Overview of minimum direct gap, ionisation energy, electron affinity and surface energy for films with (110) faces

For 11 films with (110) faces we calculated the minimum direct gap, ionisation energy, electron affinity and surface energy with PBEsol in GPAW, and the results are in the table below.

| crystal | crystal structure | film | minimum direct gap (eV) | ionisation energy (eV) | electron affinity (eV) | surface energy (J/m²) |
|---|---|---|---|---|---|---|
| RbBr(110) | rock salt | 9.7 Å | 3.830 | 5.518 | 1.69 | 0.21 |
| LiI(110) | rock salt | 8.4 Å | 3.718 | 5.844 | 2.13 | 0.22 |
| ScN(110) | rock salt | 6.3 Å | 1.058 | 3.491 | 2.62 | 2.76 |
| HfC(110) | zinc blende | 14.1 Å | 0.365 | 3.168 | 3.02 | 2.13 |
| LiAgCl2(110) | P4/mmm | 13.3 Å | 2.812 | 4.838 | 3.71 | 0.15 |
| InAlSb2(110) | I-42d | 9.0 Å | 1.170 | 4.774 | 4.02 | 0.53 |
| PbTe(110) | rock salt | 18.2 Å | 0.684 | 4.717 | 4.10 | 0.36 |
| CdS(110) | zinc blende | 8.2 Å | 1.648 | 5.987 | 4.34 | 0.43 |
| ZnO(110) | zinc blende | 6.5 Å | 1.337 | 6.026 | 4.69 | 1.04 |
| Sr2InPO6(110) | Fm-3m | 10.9 Å | 0.282 | 5.264 | 4.98 | 1.63 |
| BP(110) | zinc blende | 14.4 Å | 1.276 | 5.498 | 5.23 | 2.20 |

There is a rough trend that the minimum direct gap is smaller where the surface energy is higher. ScN(110) and Sr2InPO6(110) go the other way. Although the surface energy of ScN(110) (2.76 J/m²) is higher than that of Sr2InPO6(110) (1.63 J/m²), the minimum direct gap of ScN(110) (1.058 eV) is larger than that of Sr2InPO6(110) (0.282 eV). ZnO(110) and PbTe(110) are a further case. With a surface energy of 1.04 J/m² against 0.36 J/m², ZnO(110) has the higher surface energy, and still its minimum direct gap is larger: 1.337 eV for ZnO(110), 0.684 eV for PbTe(110).